Calculated band gaps of 8 crystals of space group R3m that contain oxygen. Method r2SCAN+rVV10, program VASP. Prior structure relaxation: PBE. The mean atomic mass is not calculated but taken from the formula.

```json
[
  {"crystal": "GdYO2", "mean atomic mass (u)": 69.5, "band gap (eV)": 0.0},
  {"crystal": "VWCO", "mean atomic mass (u)": 65.7, "band gap (eV)": 0.0},
  {"crystal": "MnBiO3", "mean atomic mass (u)": 62.4, "band gap (eV)": 0.0},
  {"crystal": "CaSnO2", "mean atomic mass (u)": 47.7, "band gap (eV)": 2.0},
  {"crystal": "RuBiO3", "mean atomic mass (u)": 71.6, "band gap (eV)": 0.0},
  {"crystal": "BaCO3", "mean atomic mass (u)": 39.5, "band gap (eV)": 4.9},
  {"crystal": "K2TaNbO6", "mean atomic mass (u)": 44.8, "band gap (eV)": 2.7},
  {"crystal": "SrZrO3", "mean atomic mass (u)": 45.4, "band gap (eV)": 4.0}
]
```

Crystals with a larger band gap mostly have a lower mean atomic mass. SrZrO3 and K2TaNbO6 go against this. SrZrO3 has the larger band gap (4.0 eV against 2.7 eV) but a higher mean atomic mass (45.4 u against 44.8 u).